# Calculated density, formation energy and band gap for crystals of space group I4mm that contain antimony

We calculated density, formation energy and band gap for 12 crystals of space group I4mm that contain antimony with PBEsol in the unnamed code, and the results are collected in the table below.

```
crystal       density (g/cm³)  formation energy (eV/atom)  band gap (eV)
Al4Bi3Sb                6.467                      0.0803           0.00
Ga4Bi3Sb                8.434                      0.0422           0.00
In4BiSb3                7.660                      0.0073           0.00
In4Bi3Sb                8.695                     -0.0028           0.00
Sr2Mn2ZnSb3             5.835                     -0.2119           0.00
Cs4Ca4SbAs2P            3.740                     -0.8547           1.62
BaSr2CaSb2O             4.811                     -1.6094           0.80
BaCa3Sb2O               4.459                     -1.6842           0.66
BaSrCa2Sb2O             4.745                     -1.7029           0.53
TaSbO5                  4.917                     -1.9032           1.93
Y2BiSb3Br2O8            6.686                     -2.0843           0.67
Y2Bi3SbBr2O8            7.550                     -2.0875           0.96
```

Sorting by formation energy mostly sorts by band gap in reverse: crystals with a higher formation energy generally show a smaller band gap. Cs4Ca4SbAs2P and BaSrCa2Sb2O are a case where it does not hold. Cs4Ca4SbAs2P has -0.8547 eV/atom for formation energy and BaSrCa2Sb2O has -1.7029 eV/atom, yet the band gap of Cs4Ca4SbAs2P is larger, at 1.62 eV against 0.53 eV. A further case is TaSbO5. With -1.9032 eV/atom, it has the higher formation energy compared with -2.0875 eV/atom for Y2Bi3SbBr2O8, yet its band gap of 1.93 eV is larger than the 0.96 eV found for Y2Bi3SbBr2O8. If we split the table, the 6 crystals that contain oxygen come to 0.93 eV on average for band gap, and the remaining ones to 0.27 eV.